## Zinc interstitials, computed defect formation energy and maximum shift of a host atom

The table holds calculated defect formation energy and maximum shift of a host atom of 6 zinc interstitials. Method: SevenNet-0. Program: SevenNet.

| crystal | crystal structure | defect | defect formation energy (eV) | max. shift of a host atom (Å) |
|---|---|---|---|---|
| ZnSiN2 | P3m1 | Zn interstitial, cell of 37 atoms | 4.65 | 1.339 |
| Zn | hcp | Zn interstitial, cell of 37 atoms | 1.04 | 0.567 |
| ZnCdO2 | Cm | Zn interstitial, +3% biaxial strain in the (10-10) plane, cell of 37 atoms | 0.64 | 0.549 |
| Mg2Zn2CdO5 | R3m | Zn interstitial, cell of 31 atoms | 2.28 | 0.344 |
| Zn5Se4S | R3m | Zn interstitial, cell of 31 atoms | 1.77 | 0.251 |
| ZnSe | wurtzite | Zn interstitial, cell of 37 atoms | 2.93 | 0.127 |

In this table, the defect formation energy does not follow the maximum shift of a host atom in any clear way. The defect formation energy is highest for the Zn interstitial in ZnSiN2 (4.65 eV) and lowest for the Zn interstitial in ZnCdO2 (0.64 eV). We consider neutral defects only. The reference for exchanged atoms is the pure elements.